# Calculated Poisson's ratio and band gap for crystals that contain chlorine

For 14 crystals that contain chlorine, we calculated the Poisson's ratio and band gap with r2SCAN in the unnamed code, and the results are listed in the table.

```
crystal                     Poisson's ratio  band gap (eV)
BaCa3Cl4F4 (I4mm)                     0.310          6.126
RbClO3 (R3m)                          0.261          5.665
Ba4I2BrClF4 (I4mm)                    0.277          4.969
K4I3Cl (Pm-3m)                        0.271          4.744
K4IBr2Cl (I4/mmm)                     0.277          4.594
LaClO (P4/nmm)                        0.289          4.566
CsPbCl3 (cubic perovskite)            0.316          2.466
KAg2Cl3 (Immm)                        0.386          2.201
Cs2PtI2Cl2 (Cmmm)                     0.244          1.724
In2ICl (P4/mmm)                       0.364          1.038
MgZr2As3Cl (P4/mmm)                   0.262          0.000
MgZr2N3Cl (P4/mmm)                    0.303          0.000
Rb2WCl6 (Fm-3m)                       0.283          0.000
BaSrAsCl (P4/mmm)                     0.242          0.000
```

Knowing the Poisson's ratio of a crystal here tells you little about its band gap.